# Calculated density of states near the Fermi level, maximum atomic spin moment and mean nearest-neighbour distance of crystals of space group P4/mmm

We calculate the density of states near the Fermi level, maximum atomic spin moment and mean nearest-neighbour distance of 9 crystals of space group P4/mmm with PBE+rVV10L in VASP 6.6.1, and the following table reports the results.

| crystal | DOS within 0.2 eV of the Fermi level (states/eV per atom) | max. spin moment of an atom (μB) | mean nearest-neighbour distance (Å) |
|---|---|---|---|
| HfMoSe4 | 0.5 | 1.726 | 2.75 |
| Co6NiPt | 1.1 | 1.732 | 2.49 |
| FeNi | 0.6 | 2.612 | 2.50 |
| Mn2FeCo | 1.0 | 2.771 | 2.44 |
| Fe6NiPt | 0.9 | 2.774 | 2.50 |
| FePt | 0.7 | 2.925 | 2.69 |
| Ca2FeCuO4 | 0.4 | 2.971 | 2.07 |
| Mn2FeNi | 0.9 | 3.467 | 2.46 |
| Mn2FePt | 0.9 | 3.674 | 2.53 |

The data reveal no systematic link between the mean nearest-neighbour distance and the maximum atomic spin moment. A mean maximum atomic spin moment of 3.304 μB characterizes the 3 crystals that contain manganese, compared with 2.457 μB for the others. For the maximum atomic spin moment, Mn2FePt marks the upper end of the table at 3.674 μB, and HfMoSe4 marks the lower end at 1.726 μB. A near match in mean nearest-neighbour distance between Co6NiPt (2.49 Å) and FeNi (2.50 Å) does not carry over to the maximum atomic spin moment, which is 1.732 μB for the one and 2.612 μB for the other.